**Calculated linear thermal expansion coefficient at 300 K and elastic constant C11 of crystals with the rock-salt structure that contain nitrogen**

Here we collect calculated values of the linear thermal expansion coefficient at 300 K and elastic constant C11 for 6 crystals with the rock-salt structure that contain nitrogen. Every value comes from PET-OMAD-S calculations run in UPET 0.3.1.

<table>
<tr><th>crystal</th><th>linear thermal expansion at 300 K (×10⁻⁶/K)</th><th>C11 (GPa)</th></tr>
<tr><td>InN</td><td>12.78</td><td>270.7</td></tr>
<tr><td>YN</td><td>9.21</td><td>329.2</td></tr>
<tr><td>GaN</td><td>12.02</td><td>367.2</td></tr>
<tr><td>ScN</td><td>7.88</td><td>404.2</td></tr>
<tr><td>AlN</td><td>7.73</td><td>441.3</td></tr>
<tr><td>ZrN</td><td>6.82</td><td>530.4</td></tr>
</table>

- For the elastic constant C11, the extremes are ZrN (530.4 GPa) and InN (270.7 GPa), the former being the highest and the latter the lowest.
- The linear thermal expansion coefficient at 300 K and the elastic constant C11 tend to move in opposite directions: a larger linear thermal expansion coefficient at 300 K mostly goes with a lower elastic constant C11.
- Compare GaN with YN. The linear thermal expansion coefficient at 300 K is 12.02 ×10⁻⁶/K for GaN and 9.21 ×10⁻⁶/K for YN, so GaN has the larger linear thermal expansion coefficient at 300 K, but its elastic constant C11 is higher: 367.2 GPa against 329.2 GPa.
- Consider AlN 441.3 GPa, GaN 367.2 GPa, InN 270.7 GPa. Here a single element moves down its group, and with each step the elastic constant C11 becomes smaller.